Using PBEsol as implemented in the unnamed code, we computed the band gap and minimum optical phonon frequency of 15 crystals that contain yttrium. The table below summarizes these values.

```
crystal   structure  band gap (eV)  min. optical phonon at Γ (cm⁻¹)
YTaO4         P-4m2           2.37                          -166.95
Y3In2N5        Immm           0.89                            85.64
YScAl2O6      I-42m           3.02                          -237.48
Y3Sb2S        P-3m1           0.00                            88.80
YSc2BN4      I4/mmm           0.00                          -509.12
YNbO4         P-4m2           1.66                          -193.81
La2YScO6     P2_1/c           4.15                            84.63
CeYCo6B4     P6/mmm           0.00                            80.44
Y2CdSiO6        R-3           3.54                           123.84
YNbN2      P6_3/mmc           0.00                           117.42
YAl4N5       I4/mmm           0.57                          -159.53
YIr5         P6/mmm           0.00                           -50.47
YMnGa        P4/nmm           0.00                           105.74
YSc2GaN4     I4/mmm           0.44                          -153.70
YMn2GeC        Cmcm           0.00                           123.95
```

The mean band gap is 2.95 eV among the 5 crystals that contain oxygen and 0.19 eV among the rest. Sorting the crystals by band gap brings no visible order to their minimum optical phonon frequency.

With PBEsol, calculated band gaps tend to fall below the measured values. The phonon frequencies are tabulated with imaginary modes given as negative numbers, so any negative value signals that the structure is unstable as it stands.